# Minimum direct gap and ionisation energy in films that contain fluorine

I calculated the minimum direct gap and ionisation energy of 20 films that contain fluorine with r2SCAN in the unnamed plane-wave code, and the table below lists the results.

\begin{tabular}{lrrrr}
\hline
crystal & crystal structure & film & minimum direct gap (eV) & ionisation energy (eV) \\
\hline
Sr2NF(001) & Fd-3m & 5.3 Å & 0.9 & 2.3 \\
BaCdPF(100) & P4/nmm & 10.9 Å & 1.4 & 3.7 \\
La2SeNF(010) & C2/m & 8.1 Å & 2.2 & 4.0 \\
Sr4Ca6S5F10(11-20) & – & 10 Å, Sr at the surface & 3.3 & 4.1 \\
BaAgSeF(100) & P4/nmm & 4.3 Å & 1.6 & 4.3 \\
Ca2SF2(11-20) & – & 10 Å, Ca at the surface & 3.6 & 4.8 \\
RbSrCO3F(11-20) & P-6m2 & 10.5 Å & 4.3 & 5.5 \\
LaOF(0001) & R-3m & 13.4 Å & 4.5 & 5.8 \\
Cd3H2F4(111) & – & 10 Å, H at the surface & 2.9 & 5.9 \\
Cs2YAgF6(110) & Fm-3m & 13.3 Å & 3.2 & 6.0 \\
LiF(110) & rock salt & 7.2 Å & 6.9 & 7.5 \\
Cd3Br2F4(111) & – & 10 Å, Br at the surface & 2.7 & 7.5 \\
Li2ClF(110) & P4/mmm & 16.5 Å & 7.1 & 7.8 \\
SrCa2F6(10-10) & P-3m1 & 6.8 Å & 6.8 & 7.9 \\
SrF2(111) & fluorite & 10.2 Å & 7.3 & 8.1 \\
BaMgF4(010) & Cmc2\_1 & 14.6 Å & 7.6 & 8.5 \\
CdF2(111) & fluorite & 19.0 Å & 4.2 & 8.6 \\
Li2TiF6(001) & P4\_2/mnm & 18.1 Å & 5.1 & 8.8 \\
BaNiF6(11-20) & R-3m & 7.3 Å & 2.3 & 9.1 \\
KAlF4(100) & – & 7 Å, F at the surface & 7.5 & 9.5 \\
\hline
\end{tabular}

Of all entries, KAlF4(100) comes out with the highest ionisation energy (9.5 eV), while Sr2NF(001) has the lowest (2.3 eV). There is a tendency for the minimum direct gap to be larger in crystals whose ionisation energy is higher, but it does not hold for every pair. An exception I find is BaNiF6(11-20), whose ionisation energy (9.1 eV) is higher than that of LaOF(0001) (5.8 eV) while its minimum direct gap (2.3 eV) is smaller than that of LaOF(0001) (4.5 eV). CdF2(111) and LiF(110) likewise break the pattern. Of the two, CdF2(111) has the higher ionisation energy, 8.6 eV against 7.5 eV for LiF(110). Even so, the minimum direct gap I obtained for CdF2(111), 4.2 eV, is smaller than the 6.9 eV of LiF(110). The ionisation energy hardly differs between BaMgF4(010) (8.5 eV) and CdF2(111) (8.6 eV), while the minimum direct gap does, 7.6 eV against 4.2 eV.